## Table of lattice parameter b and density of states near the Fermi level for crystals of space group Pm that contain germanium

Calculations with LDA in VASP 6.6.1 were carried out for 12 crystals of space group Pm that contain germanium, and the resulting lattice parameter b and density of states near the Fermi level are tabulated below. Some of these crystals are hypothetical, and calculations of this kind do not show whether all of them can be made.

```
crystal      b (Å)  DOS within 0.2 eV of the Fermi level (states/eV per atom)
NbNi4Ge3     3.915                                                      0.600
Co2NiIrGe4   3.363                                                      0.468
Co2NiPdGe4   3.340                                                      0.384
Ni2PdRuGe4   3.216                                                      0.325
CoNi2PdGe4   3.402                                                      0.318
CoPd3Si2Ge2  3.358                                                      0.288
CoPd3Si3Ge   3.366                                                      0.279
Pd4Si3Ge     3.470                                                      0.277
ZrTiSiGe     3.726                                                      0.273
Ni4Si3Ge     3.338                                                      0.266
Co2Pt2Si3Ge  3.383                                                      0.238
PdPt3Si3Ge   3.589                                                      0.235
```

For these crystals, the lattice parameter b shows no clear dependence on the density of states near the Fermi level. A density of states near the Fermi level of 0.600 states/eV per atom is calculated for NbNi4Ge3, the highest value in the table. The lowest, 0.235 states/eV per atom, belongs to PdPt3Si3Ge. Crystals that contain silicon, 7 in number, have a mean density of states near the Fermi level of 0.265 states/eV per atom. For the others the mean is 0.419 states/eV per atom.